A table of linear thermal expansion coefficient at 300 K, shear modulus, maximum zone-centre phonon frequency without LO shift and Debye temperature for crystals that contain ruthenium

Here we have 17 crystals that contain ruthenium, and for each one the linear thermal expansion coefficient at 300 K, shear modulus, maximum zone-centre phonon frequency without LO shift and Debye temperature were calculated with PET-OMAD-S, using UPET.

```
crystal     structure  linear thermal expansion at 300 K (×10⁻⁶/K)  shear modulus (GPa)  max. phonon at Γ, no LO shift (cm⁻¹)  elastic Debye temperature (K)
Ti2AlRu        P4/mmm                                         11.6                   50                                 327.6                            386
LuRu        CsCl type                                         10.1                   53                                 148.8                            259
Ti2RuMo        P4/mmm                                          7.9                   56                                 318.5                            356
ZrNiRuSi2       I-4m2                                          8.5                   86                                 508.3                            475
Ga2CoRu        P4/mmm                                         11.4                   87                                 236.6                            425
GaRu        CsCl type                                         10.5                   90                                 221.2                            408
Al2NiRu       Heusler                                          9.6                   90                                 343.0                            509
Al3CoNiRu        P4mm                                          9.8                   96                                 380.9                            541
CoRuSi2        P4/mmm                                         11.7                   98                                 472.0                            523
RuAsS          P2_1/c                                          6.3                  101                                 448.8                            490
TiRu        CsCl type                                          7.8                  103                                 215.3                            471
TaRu3      Cu3Au type                                          7.3                  124                                 215.4                            408
VRuN           P4/nmm                                          8.3                  152                                 598.4                            629
RhRu            P-3m1                                          6.8                  161                                 264.8                            498
PtRu           P4/mmm                                          8.2                  163                                 205.9                            419
IrRu          WC type                                          6.6                  195                                 237.5                            458
IrRu2       CdI2 type                                          6.8                  233                                 235.1                            526
```

If you run down the column, CoRuSi2 has the largest linear thermal expansion coefficient at 300 K at 11.7 ×10⁻⁶/K, and RuAsS has the smallest at 6.3 ×10⁻⁶/K. Looking across the table, a higher shear modulus tends to come with a smaller linear thermal expansion coefficient at 300 K. Compare CoRuSi2 with Ti2RuMo. The shear modulus is higher for CoRuSi2 (98 GPa against 56 GPa), but the linear thermal expansion coefficient at 300 K of CoRuSi2 is larger (11.7 ×10⁻⁶/K against 7.9 ×10⁻⁶/K). Of the crystals here, 3 contain cobalt. Their mean linear thermal expansion coefficient at 300 K is 11.0 ×10⁻⁶/K, against 8.3 ×10⁻⁶/K for the others. With shear moduli of 86 GPa and 87 GPa, ZrNiRuSi2 and Ga2CoRu are practically level, while their linear thermal expansion coefficients at 300 K, 8.5 ×10⁻⁶/K and 11.4 ×10⁻⁶/K, differ clearly.